## Values of gap between filled and empty levels and defect formation energy across point defects in crystals that contain gallium

We ran r2SCAN calculations in VASP on 15 point defects in crystals that contain gallium and collected their gap between filled and empty levels and defect formation energy in the table below.

```
crystal      crystal structure                                                defect  gap between filled and empty levels (eV)  defect formation energy (eV)
AlGa6P4N3                  R3m       N-on-P antisite (site 2 of 4), cell of 56 atoms                                      0.00                         -0.08
InGaZnO4                   R3m                      N interstitial, cell of 29 atoms                                      0.49                          4.84
Al2GaB3N6                 P31m                   Ga-on-Al antisite, cell of 36 atoms                                      4.52                          2.24
GaIn5Sb2P4                C222                    In-on-P antisite, cell of 24 atoms                                      0.00                          2.08
Ga2In3As2P3                R3m  As vacancy (next to 1 Ga and 3 In), cell of 29 atoms                                      0.00                          2.44
Al2Ga4As5N                  Pm            As vacancy (site 2 of 5), cell of 23 atoms                                      0.00                          3.23
GaInS2                       –                   In vacancy, sheet, cell of 35 atoms                                      0.14                          3.12
Al3Ga5As8                 P3m1     As-on-Al antisite (site 3 of 3), cell of 48 atoms                                      0.52                          2.64
Al2GaAs2P                   Cm                    P-on-Ga antisite, cell of 36 atoms                                      0.30                          2.90
GaInAs2                    R3m                   In-on-Ga antisite, cell of 28 atoms                                      0.19                          0.01
AlGa5Sb6                  P3m1            Ga vacancy (site 1 of 5), cell of 35 atoms                                      0.00                          2.37
Ga3InO6                     Cm     In-on-Ga antisite (site 2 of 3), cell of 30 atoms                                      2.52                          1.45
Sc2GaInO6                   Cm            O vacancy (next to 2 Ga), cell of 29 atoms                                      2.96                          5.36
GaIn2As3                  P3m1  As vacancy (next to 3 Ga and 1 In), cell of 23 atoms                                      0.00                          2.94
Mg3AlGaO6                  R3m             O vacancy (site 3 of 6), cell of 43 atoms                                      2.07                          6.41
```

Do not look for a trend between the gap between filled and empty levels and the defect formation energy here, because the table does not show one.